# Maximum lasting d-shell moment and maximum instantaneous d-shell moment of crystals that contain strontium

PBEsol+DMFT calculations in w2dynamics 1.1.5 on the bands of Quantum ESPRESSO 7.5 supply the maximum lasting d-shell moment and maximum instantaneous d-shell moment for the 10 crystals that contain strontium of this table. All structures come from an earlier relaxation with r2SCAN. DMFT describes the paramagnet at 600 K. Unlike the other columns, the mean atomic mass follows directly from the formula.

| crystal | structure | max. lasting moment of a d shell (μB) | mean atomic mass (u) | max. instantaneous moment of a d shell (μB) |
|---|---|---|---|---|
| Sr2LuFeO6 | Fm-3m | 2.90 | 50.20 | 3.2 |
| SrPd2Ge2 | I4/mmm | 0.00 | 89.14 | 0.7 |
| SrRuO3 | cubic perovskite | 1.07 | 47.34 | 1.8 |
| Sr2CaRuO6 | I4/m | 1.44 | 41.24 | 2.1 |
| SrMnSn | P4/nmm | 4.70 | 87.09 | 4.7 |
| Sr2NiCuSb2 | P-6m2 | 0.30 | 90.17 | 0.9 |
| SrNiSO2 | Cmcm | 0.00 | 42.07 | 1.2 |
| SrLaTi2O6 | I-42m | 0.19 | 41.83 | 1.3 |
| Sr2TiTaNi2As4 | C222 | 0.28 | 82.11 | 1.6 |
| SrFeO3 | cubic perovskite | 3.70 | 38.29 | 3.9 |

A larger maximum instantaneous d-shell moment mostly goes with a larger maximum lasting d-shell moment. Compared with Sr2NiCuSb2, SrLaTi2O6 has the larger maximum instantaneous d-shell moment (1.3 μB against 0.9 μB) and still the smaller maximum lasting d-shell moment (0.19 μB against 0.30 μB).

These calculations say nothing about whether every crystal listed can be made, and some are known only on paper.